Results: elastic constant C13, lattice parameter a, elastic constant C11 and elastic constant C44 for crystals of space group P3m1 that contain selenium

I used CP2K with LDA to calculate the elastic constant C13, lattice parameter a, elastic constant C11 and elastic constant C44 of the 10 crystals of space group P3m1 that contain selenium in this table.

```
crystal     C13 (GPa)   a (Å)  C11 (GPa)  C44 (GPa)
Cd2Hg2SeS3       46.2  4.1553         85       13.9
ZnCdSe2          41.9  4.0883         89       18.3
Cd2TeSe          34.9  4.4115         70       12.5
Ge2Se3S          21.8  3.5120        129       10.4
SnSeS            21.1  3.7218        126       12.4
TiMoSeS3         17.0  3.2202        173       10.4
In4TeSe2S        15.4  4.0231         68        9.2
Mo4Te7Se         14.2  3.4828        143       20.8
Ga4TeSeS2        13.7  3.7258        103       11.0
ZrSeS            10.1  3.6435        135       13.5
```

I get the largest lattice parameter a for Cd2TeSe, at 4.4115 Å, and the smallest lattice parameter a for TiMoSeS3, at 3.2202 Å. On the whole, the elastic constant C11 is lower where the lattice parameter a is larger. I note Cd2Hg2SeS3 against In4TeSe2S as an exception: the lattice parameter a is 4.1553 Å vs. 4.0231 Å, so the lattice parameter a of Cd2Hg2SeS3 is larger, while its elastic constant C11, 85 GPa, is higher than the 68 GPa I get for In4TeSe2S. The 3 crystals that contain cadmium have a mean lattice parameter a of 4.2184 Å, the others one of 3.6185 Å.